For 11 crystals of space group Immm that contain sulfur, the table reports the mean nearest-neighbour distance and minimum optical phonon frequency. All entries come from PBEsol calculations that we run in Quantum ESPRESSO.

| crystal | mean nearest-neighbour distance (Å) | min. optical phonon at Γ (cm⁻¹) |
|---|---|---|
| MgPb2S3 | 2.733 | -69.3 |
| MgSn2S3 | 2.700 | 44.1 |
| Sc2TeS2 | 2.604 | 49.0 |
| Ba5Se4S | 3.239 | 49.4 |
| Ca5Se4S | 2.891 | 78.6 |
| K2PdS2 | 2.700 | 87.6 |
| Mg5Se4S | 2.673 | 88.3 |
| BaS2 | 2.466 | 95.9 |
| Ca2MgS3 | 2.694 | 108.2 |
| SrS2 | 2.419 | 114.7 |
| CaS2 | 2.372 | 120.5 |

A larger mean nearest-neighbour distance mostly goes with a lower minimum optical phonon frequency in this set. Compared with Sc2TeS2, K2PdS2 has a larger mean nearest-neighbour distance (2.700 Å against 2.604 Å), yet a higher minimum optical phonon frequency (87.6 cm⁻¹ against 49.0 cm⁻¹), contrary to the trend.

We find a further counterexample in Ca5Se4S and MgSn2S3. With 2.891 Å, Ca5Se4S has the larger mean nearest-neighbour distance, while MgSn2S3 reaches 2.700 Å. The minimum optical phonon frequency of Ca5Se4S, however, is higher, at 78.6 cm⁻¹ compared with 44.1 cm⁻¹ for MgSn2S3. With almost equal mean nearest-neighbour distance, 2.733 Å for MgPb2S3 and 2.700 Å for K2PdS2, the two crystals still differ clearly in minimum optical phonon frequency: -69.3 cm⁻¹ against 87.6 cm⁻¹. We list imaginary phonon frequencies as negative numbers. Any negative entry therefore indicates that the structure is unstable in the form given.